**Sheets that contain zirconium compared by electron affinity, band gap and ionisation energy**

The table lists the electron affinity, band gap and ionisation energy of 16 sheets that contain zirconium, all calculated with HSE03 in VASP. Before these calculations, the structures had been relaxed with PBEsol.

| crystal | electron affinity (eV) | band gap (eV) | ionisation energy (eV) |
|---|---|---|---|
| ZrSe2 | 5.0 | 0.89 | 5.9 |
| ZrPtSn2S8 | 5.2 | 1.70 | 6.9 |
| Zr2TeSeS2 | 5.0 | 0.64 | 5.6 |
| ZrSnS4 | 6.1 | 0.92 | 7.0 |
| ZrPtSe2S2 | 4.8 | 0.95 | 5.8 |
| ZrTiSe2S2 | 5.3 | 0.36 | 5.7 |
| ZrHf2Se6 | 4.9 | 0.93 | 5.9 |
| Zr3Se2S4 | 5.1 | 1.40 | 6.5 |
| ZrTi3Se4S4 | 5.3 | 0.16 | 5.5 |
| ZrHfS6 | 4.7 | 1.73 | 6.4 |
| ZrHfP2ICl | 4.3 | 1.59 | 5.9 |
| Zr2Hf4Se11S | 5.0 | 0.96 | 5.9 |
| ZrS3 | 4.7 | 1.76 | 6.4 |
| ZrHf2S6 | 5.1 | 1.74 | 6.8 |
| Zr2Hf4Se7S5 | 5.0 | 1.20 | 6.2 |
| ZrHf2SeS5 | 5.0 | 1.59 | 6.6 |

- Crystals with a larger band gap tend to have a higher ionisation energy as well, though not in every case.
- Compare ZrHfP2ICl and ZrSnS4. The band gap of ZrHfP2ICl is larger (1.59 eV against 0.92 eV), but its ionisation energy is lower (5.9 eV against 7.0 eV).
- For the 10 crystals that contain selenium, the mean band gap comes to 0.91 eV. The others average 1.57 eV.